## Table of transverse speed of sound, shear modulus and lattice parameter c for crystals of space group I-42d

I ran WC calculations in SIESTA for 9 crystals of space group I-42d, and the table gives the transverse speed of sound, shear modulus and lattice parameter c that came out of them. I did not calculate the mean atomic mass. It comes directly from the chemical formula.

```
crystal  mean atomic mass (u)  transverse speed of sound (km/s)  shear modulus (GPa)  c (Å)
AgInTe2                 119.5                               1.5                13.22  12.87
GaAgTe2                 108.2                               1.6                15.59  12.19
CdSnSb2                 118.7                               1.8                17.56  13.00
ZnSnSb2                 106.9                               2.0                22.76  12.76
GaCuTe2                  97.1                               2.1                25.63  12.08
MgSnAs2                  73.2                               2.2                20.76  12.01
MgGeAs2                  61.7                               2.4                23.74  11.18
ZnGeAs2                  72.0                               2.7                38.94  11.28
MgSiAs2                  50.6                               2.7                26.45  10.68
```

Crystals with a higher mean atomic mass mostly have a lower transverse speed of sound. CdSnSb2 and GaAgTe2 go against this: with 118.7 u against 108.2 u, CdSnSb2 has the higher mean atomic mass, while its transverse speed of sound (1.8 km/s) is higher than that of GaAgTe2 (1.6 km/s). The series MgSiAs2 2.7 km/s, MgGeAs2 2.4 km/s, MgSnAs2 2.2 km/s differs in a single element, taken from successive rows of one group, and the transverse speed of sound shrinks from each member to the next.